### Maximum zone-centre phonon frequency without LO shift, bulk modulus, shear modulus and volume per atom for a set of crystals of space group Cm

Listed here are the maximum zone-centre phonon frequency without LO shift, bulk modulus, shear modulus and volume per atom of 11 crystals of space group Cm, as obtained from SevenNet-l3i5 calculations run in SevenNet.

| crystal | max. phonon at Γ, no LO shift (cm⁻¹) | bulk modulus (GPa) | shear modulus (GPa) | volume per atom (Å³) |
|---|---|---|---|---|
| Rb6AlTlO6 | 648.0 | 32 | 9.3 | 22.24 |
| ZnHgS2 | 291.4 | 56 | 18.9 | 23.48 |
| Zn4Te2SeS | 271.8 | 53 | 20.2 | 25.55 |
| In5As4N | 381.9 | 51 | 22.5 | 26.10 |
| La2SiGeO7 | 931.5 | 107 | 33.5 | 15.59 |
| Al7SbAs2P4 | 407.6 | 70 | 33.8 | 22.71 |
| Zr2Si2SO7 | 964.3 | 105 | 52.1 | 12.94 |
| ZrTa3Si8 | 418.6 | 170 | 58.7 | 15.46 |
| Co4SiGe3 | 368.9 | 156 | 64.5 | 13.11 |
| Fe3Co3Ni4Pd2 | 327.5 | 180 | 73.1 | 11.56 |
| TaNb2CO2 | 661.5 | 197 | 100.1 | 11.02 |

- The largest volume per atom in the table belongs to In5As4N, at 26.10 Å³. The smallest belongs to TaNb2CO2, at 11.02 Å³.
- If one sorts the crystals by volume per atom, the bulk modulus mostly moves the other way: a larger volume per atom tends to come with a lower bulk modulus.
- One exception is ZnHgS2. Its volume per atom is larger than that of Rb6AlTlO6 (23.48 Å³ against 22.24 Å³), and still its bulk modulus, at 56 GPa, is higher than that of Rb6AlTlO6, at 32 GPa.
- Averaged over the 4 crystals that contain silicon, the volume per atom is 14.28 Å³. The remaining crystals give a mean of 20.38 Å³.